For 9 crystals of four elements, the net spin moment per atom, formation energy, volume per atom and density were calculated with PBEsol using VASP 6.6.1. The values are given below. Not all of these crystals are necessarily accessible in practice. Such calculations cannot show this, and some of the structures are hypothetical.

| crystal | structure | net moment per atom (μB) | formation energy (eV/atom) | volume per atom (Å³) | density (g/cm³) |
|---|---|---|---|---|---|
| FeCu2SnS4 | Fmm2 | 0.00 | -0.3599 | 19.02 | 4.7 |
| LiCr4BiO8 | I-4m2 | 0.00 | -1.8614 | 11.07 | 5.9 |
| HfTi4CrN6 | P3m1 | 0.16 | -1.7067 | 9.50 | 7.4 |
| Ca3FeCu2O6 | P4/mmm | 0.27 | -1.9443 | 11.59 | 4.8 |
| La2MnAlO6 | P4/mmm | 0.33 | -3.0620 | 11.02 | 6.9 |
| CaCr2AsP | I4mm | 0.50 | -0.5425 | 16.00 | 5.2 |
| FeCo3Ni3Pd2 | P31m | 1.15 | 0.0474 | 11.58 | 9.9 |
| MnFeCo9Pt | P3m1 | 1.60 | 0.0452 | 10.99 | 10.5 |
| MnFe5Co2Pd2 | Amm2 | 1.85 | 0.0856 | 11.88 | 9.3 |

The highest density in the table is found for MnFeCo9Pt (10.5 g/cm³), and the lowest density for FeCu2SnS4 (4.7 g/cm³). Density and net spin moment per atom follow each other loosely: the crystals with a higher density are mostly those with a larger net spin moment per atom. Exceptions exist, such as HfTi4CrN6 compared with CaCr2AsP. The density of HfTi4CrN6 (7.4 g/cm³) is higher than that of CaCr2AsP (5.2 g/cm³), but its net spin moment per atom (0.16 μB) is smaller than 0.50 μB.